## Calculated formation energy and net spin moment per atom outside the frozen 4f shells of crystals that contain manganese

This table collects the calculated formation energy and net spin moment per atom outside the frozen 4f shells of 9 crystals that contain manganese. VASP 6.6.1 serves for all calculations, which use PBE.

```
crystal      structure  formation energy (eV/atom)  net moment per atom, without frozen 4f (μB)
Tm9Mn4C           Cmcm                        0.05                                        0.015
Sm2Mn15Ni2        R-3m                        0.03                                        0.464
HoMn9Ge2      I4_1/amd                       −0.03                                        0.682
DyMn2Al2Cu        Pmma                       −0.08                                        0.000
TbMn8Ge3          C2/c                       −0.14                                        0.692
DyMn6Si2Ge4     P6/mmm                       −0.37                                        0.862
TbMnReGe2         Imma                       −0.39                                        0.000
Tm3Mn4Ge4         Immm                       −0.46                                        0.923
RbSmMnS3          Cmcm                       −1.69                                        0.000
```

Of all entries, Tm9Mn4C shows the highest formation energy, at 0.05 eV/atom, while RbSmMnS3 shows the lowest formation energy, at −1.69 eV/atom. No systematic connection between formation energy and net spin moment per atom outside the frozen 4f shells appears in these data.